We calculated minimum direct gaps for 9 crystals of space group R3m. The runs used WC in FLEUR MaX-R8.1. Results are in the table. Geometry relaxation was done with a different method, r2SCAN, before these calculations. The calculations do not give the mean atomic mass. The formula fixes it.

| crystal | mean atomic mass (u) | minimum direct gap (eV) |
|---|---|---|
| NaGeI3 | 95 | 1.032 |
| KGeI3 | 98 | 1.018 |
| HfTiPb2O6 | 74 | 2.700 |
| GeTe | 100 | 0.756 |
| AlCdSbS | 73 | 0.159 |
| CsGeI3 | 117 | 0.905 |
| RbGeI3 | 108 | 0.882 |
| ZrSiC2 | 36 | 0.989 |
| CdS | 72 | 0.968 |

The minimum direct gap of HfTiPb2O6 is the largest in the set (2.700 eV). The minimum direct gap of AlCdSbS is the smallest (0.159 eV). There is no clear trend between the mean atomic mass and the minimum direct gap here. NaGeI3 1.032 eV, KGeI3 1.018 eV, RbGeI3 0.882 eV, CsGeI3 0.905 eV: one element steps down its group, but the minimum direct gap is not monotonic.